Surface energy, mean nearest-neighbour distance, electron affinity and minimum direct gap for a set of films that contain oxygen

Calculations with PBE in VASP 6.6.1 gave the surface energy, mean nearest-neighbour distance, electron affinity and minimum direct gap of the 13 films that contain oxygen in this table.

| crystal | crystal structure | film | surface energy (J/m²) | mean nearest-neighbour distance (Å) | electron affinity (eV) | minimum direct gap (eV) |
|---|---|---|---|---|---|---|
| La4S5O(010) | Cm | 8.6 Å | 0.570 | 2.6015 | 2.07 | 2.39 |
| HfO2(001) | rutile | 4.8 Å | 2.242 | 1.9988 | 2.23 | 2.53 |
| ZrO2(100) | P4_2/nmc | 3.6 Å | 0.765 | 1.9975 | 2.67 | 3.67 |
| Mg5CdO6(100) | C2/m | 9.2 Å | 2.160 | 2.0822 | 3.44 | 0.99 |
| AlIn2Cu3O6(010) | C2/m | 14.4 Å | 0.943 | 1.9148 | 3.89 | 0.30 |
| CsLiTeO4(100) | I-4 | 9.1 Å | 0.238 | 2.0201 | 4.12 | 2.64 |
| SiO2(100) | rutile | 4.2 Å | 0.935 | 1.7044 | 4.28 | 4.63 |
| MgZnO2(010) | Pmc2_1 | 17.0 Å | 0.914 | 1.9571 | 4.30 | 2.03 |
| MgGeO3(001) | C2/c | 10.3 Å | 1.163 | 1.8061 | 4.48 | 2.17 |
| Nb2O5(100) | C2/m | 19.5 Å | 0.595 | 1.8650 | 4.52 | 1.83 |
| Ga2Ge2O7(001) | C2/c | 9.3 Å | 0.824 | 1.7784 | 4.59 | 2.79 |
| Cd2Sn3O8(100) | C2/m | 10.6 Å | 0.445 | 2.0995 | 4.83 | 1.51 |
| SnSiO4(110) | I4_1/amd | 7.0 Å | 0.957 | 1.7423 | 6.18 | 1.68 |

The largest minimum direct gap belongs to SiO2(100), at 4.63 eV, and the smallest minimum direct gap to AlIn2Cu3O6(010), at 0.30 eV. No clear link between minimum direct gap and mean nearest-neighbour distance appears in these data.